Minimum optical phonon frequency and shear modulus of crystals of space group P4/mmm

This table holds 18 crystals of space group P4/mmm. The minimum optical phonon frequency and shear modulus shown for each were calculated with LDA in GPAW 26.7.0.

```
crystal    min. optical phonon at Γ (cm⁻¹)  shear modulus (GPa)
TaNbC2                              187.11                254.2
HfTaC2                              165.46                230.1
TiTaCN                              220.83                226.2
ZrTaCN                              181.62                204.7
NbW3                                149.91                133.2
Al2CoRu                             185.04                120.6
NbIr                                151.49                119.7
NbMo3                               170.85                115.2
Ga2NiRu                             124.71                 87.2
Al2CoCu                             159.66                 81.8
Al2CuRh                             132.81                 74.8
Al2NiCu                             154.21                 72.9
Ta3Nb                               103.18                 60.9
NiCu2Ag                             135.24                 57.7
Hg2Ir                                70.31                 56.6
Mg3ZnSe4                            -31.77                 47.4
Pb2SeS                               21.44                 33.2
CsPbBr2Cl                           -46.21                  9.9
```

The highest minimum optical phonon frequency in the table belongs to TiTaCN (220.83 cm⁻¹), the lowest to CsPbBr2Cl (-46.21 cm⁻¹). I see a tendency for minimum optical phonon frequency and shear modulus to go up together, with some exceptions. Among the exceptions I count Al2CoRu and HfTaC2. Here the crystal with the higher minimum optical phonon frequency, Al2CoRu (185.04 cm⁻¹ against 165.46 cm⁻¹), has the lower shear modulus (120.6 GPa against 230.1 GPa). A mean minimum optical phonon frequency of 188.75 cm⁻¹ holds for the 4 crystals that contain carbon, and one of 105.78 cm⁻¹ for all others. A similar minimum optical phonon frequency does not guarantee a similar shear modulus. For TaNbC2 I get 187.11 cm⁻¹ and 254.2 GPa, for Al2CoRu 185.04 cm⁻¹ and 120.6 GPa. Imaginary phonon frequencies appear in the table as negative values. Whenever one turns up, we can conclude that the structure is not stable in this form. Whether all of these crystals can be made is not something these calculations show. Some of them exist only on paper.